Minimum direct gaps of crystals that contain magnesium, a worked exercise

Consider the following 14 crystals that contain magnesium. Their minimum direct gaps were calculated using VASP 6.6.1 at the r2SCAN+rVV10 level, and the results are given in the table. Before these calculations were made, each structure was relaxed using PBE. The mean atomic mass is simply worked out from the formula, and so stands apart from the calculated values.

```
crystal         structure  mean atomic mass (u)  minimum direct gap (eV)
MgCd2SnSe4           Pmm2                  85.5                     1.61
Mg4Te3Se             P3m1                  69.9                     2.50
MgCd2SnO4            Pmm2                  54.0                     1.96
Ba3Mg2CdB3O9F3         R3                  38.4                     4.00
Mg2InTlH6          P4/mmm                  37.4                     2.25
Mg2Zn2CdO5            R3m                  37.2                     1.04
Mg2HfTiO6            P4mm                  37.1                     3.68
MgZnO2                 Cm                  30.4                     2.18
Mg7CdO8              P2/m                  25.7                     3.62
Mg3ZnO4              Pmmm                  25.3                     3.98
Mg3ZnO4            P4/mmm                  25.3                     4.00
Ca3MgF8              Cmmm                  24.7                     7.11
Mg7ZnO8              P2/m                  22.7                     4.35
MgO             rock salt                  20.2                     5.31
```

Crystals with a larger minimum direct gap tend, on the whole, to have a lower mean atomic mass. This does not hold for every pair. Although the minimum direct gap of Mg4Te3Se (2.50 eV) is larger than that of Mg2Zn2CdO5 (1.04 eV), the mean atomic mass of Mg4Te3Se is higher: 69.9 u against 37.2 u.